The table holds calculated volume per atom and effective hole mass of 19 crystals that contain aluminium. Method: PBE. Program: VASP 6.6.1.

```
crystal             volume per atom (Å³)  hole mass (mₑ)
Al3FeO6 (R3)                        9.18           1.982
Al8GaInP10 (Pm)                    21.36           0.372
Al5InSb6 (P31m)                    31.15           0.160
Al3GaIn4N8 (Cm)                    13.35           0.388
AlIn2As2P (Cm)                     26.33           0.094
Al2In2SiO8 (C2/m)                  11.28           2.926
Sc2AlGaB2N6 (Cm)                   10.52           0.997
AlGaIn3As2P3 (Cm)                  25.21           0.112
CaAl4PbSe8 (P422)                  26.37           1.083
LuAlGaN3 (Imm2)                    10.71           0.413
Al4SbAs2P (Cm)                     24.37           0.234
AlIn3As2P2 (Pmm2)                  26.36           0.083
AlBSbP (P3m1)                      19.81           0.264
YSc2Al2N5 (Immm)                   11.20           0.397
AlIn3AsP3 (R3m)                    25.59           0.160
YSc2Al2N5 (R-3m)                   10.93           0.437
Zn3AlGaO6 (Pm)                     11.23           1.118
Al5Sb2As3 (Imm2)                   26.06           0.313
Al3Ga2Sb2As2P (Cm)                 25.48           0.296
```

Al2In2SiO8 has the largest effective hole mass in the table, 2.926 mₑ. The smallest effective hole mass belongs to AlIn3As2P2, with 0.083 mₑ. Sorted by volume per atom, the crystals show a mostly falling effective hole mass. A crystal with a larger volume per atom usually has a smaller effective hole mass. Compare CaAl4PbSe8 and AlBSbP. For CaAl4PbSe8, the volume per atom is 26.37 Å³, for AlBSbP it is 19.81 Å³. So the volume per atom of CaAl4PbSe8 is larger. But the effective hole mass of CaAl4PbSe8, 1.083 mₑ, is larger than that of AlBSbP, 0.264 mₑ. Of the crystals in the table, 3 contain oxygen. Mean effective hole mass of this group: 2.009 mₑ. Mean effective hole mass of the others: 0.363 mₑ. Compare Al2In2SiO8 and Zn3AlGaO6. The volume per atom is 11.28 Å³ and 11.23 Å³, nearly equal. The effective hole mass is 2.926 mₑ and 1.118 mₑ, clearly different.

Volumes from PBE are usually slightly too large. So the densities are slightly too low.